The density of states near the Fermi level and Fermi velocity given below for 11 crystals of three elements come from calculations with PBEsol in GPAW. All structures were relaxed with PBE before these calculations. The mean atomic mass needs no calculation, as it follows from the formula alone.

```
crystal     structure  DOS within 0.2 eV of the Fermi level (states/eV per atom)  mean atomic mass (u)  mean Fermi velocity (×10⁵ m/s)
CoNiPt2          Cmmm                                                       1.31                 126.9                            2.92
Mn2TeSe        P4/mmm                                                       0.57                  79.1                            4.70
WMoSb2          P-6m2                                                       0.54                 130.8                            4.82
GaSbP2          P-4m2                                                       0.46                  63.4                            5.23
LiMgSn   half-Heusler                                                       0.43                  50.0                            8.57
InNi2Sn       Heusler                                                       0.34                  87.7                            7.70
Cd2TeS           R-3m                                                       0.27                  96.1                            4.88
GeSn2Pb          P3m1                                                       0.24                 129.3                            4.08
WGeC2            P3m1                                                       0.24                  70.1                            5.20
Si2GeC            R3m                                                       0.21                  35.2                            6.49
Cd2TeSe          Amm2                                                       0.19                 107.8                            4.00
```

There is a general tendency for the mean atomic mass to be lower where the Fermi velocity is higher. WMoSb2 and Cd2TeSe go against this tendency: with a Fermi velocity of 4.82 ×10⁵ m/s, WMoSb2 exceeds Cd2TeSe (4.00 ×10⁵ m/s) in this respect, yet its mean atomic mass, 130.8 u, is higher than that of Cd2TeSe, 107.8 u. InNi2Sn and GaSbP2 also go against the tendency: InNi2Sn has the higher Fermi velocity (7.70 ×10⁵ m/s against 5.23 ×10⁵ m/s), yet its mean atomic mass is higher than that of GaSbP2 (87.7 u against 63.4 u). For the 3 crystals that contain tin, the mean Fermi velocity comes to 6.78 ×10⁵ m/s, and for the rest it comes to 4.78 ×10⁵ m/s. Across the table, the Fermi velocity ranges from 2.92 ×10⁵ m/s for CoNiPt2 to 8.57 ×10⁵ m/s for LiMgSn.